Volume per atom and band gap for a set of crystals of space group C2

Below are the volume per atom and band gap of 11 crystals of space group C2, all calculated in GPAW at the PBEsol level.

```
crystal      volume per atom (Å³)  band gap (eV)
WC3O8                        9.21            0.0
Al3GaFe2                    12.71            0.2
TiNbSi3Ge                   14.51            0.0
TiTa2Si3Ge3                 14.94            0.0
VCrP8                       14.97            0.0
Ti2RuSeS2                   14.97            0.0
CdAu10Sn                    17.79            0.0
AlCuSb2P2                   20.81            0.0
In2Cu2Se3S                  23.24            0.0
LiAgP2Te6                   27.75            0.0
K6HS2Cl                     37.19            2.2
```

Sorting by band gap gives no clear order in volume per atom. K6HS2Cl has the largest volume per atom in the table, 37.19 Å³, and WC3O8 the smallest, 9.21 Å³. The 3 crystals that contain sulfur have a mean volume per atom of 25.13 Å³, the others one of 16.59 Å³.